Calculated volume per atom and formation energy of crystals of space group P3m1

This exercise uses calculated data for 17 crystals of space group P3m1. The table gives volume per atom and formation energy, obtained with r2SCAN in VASP.

```
crystal      volume per atom (Å³)  formation energy (eV/atom)
In2BN3                     12.432                        0.09
Ti2TaSiC4                  12.684                       −0.25
Al5GaP2N4                  13.287                       −0.98
CoNiSeS                    13.824                       −0.26
Ga4AsN3                    13.845                       −0.34
Ti2Cu3Ag                   14.363                        0.15
Al2InPN2                   15.229                       −0.60
AlW                        15.685                        0.14
InB2As2P                   17.351                        0.06
Al2In4Sb3N3                21.101                       −0.07
Si11Sn                     21.158                        0.08
MgZn2HgS4                  21.833                       −0.92
Y2MgAu2Sn                  23.649                       −0.76
Ge11Sn                     23.860                        0.03
MgCdSeS                    25.697                       −1.15
Ge11Sn5                    26.556                        0.07
SiSnPb                     31.997                        0.25
```

The largest volume per atom in the table belongs to SiSnPb, at 31.997 Å³. The smallest belongs to In2BN3, at 12.432 Å³. Now we compare the volume per atom with the formation energy. In this table, no clear relation between them can be seen. Split the table into two groups. The 5 crystals that contain tin have a mean volume per atom of 25.444 Å³. The others have a mean of 16.444 Å³. For Y2MgAu2Sn and Ge11Sn, the volume per atom is almost the same, at 23.649 Å³ and 23.860 Å³. The formation energy is clearly different. It is −0.76 eV/atom for Y2MgAu2Sn and 0.03 eV/atom for Ge11Sn.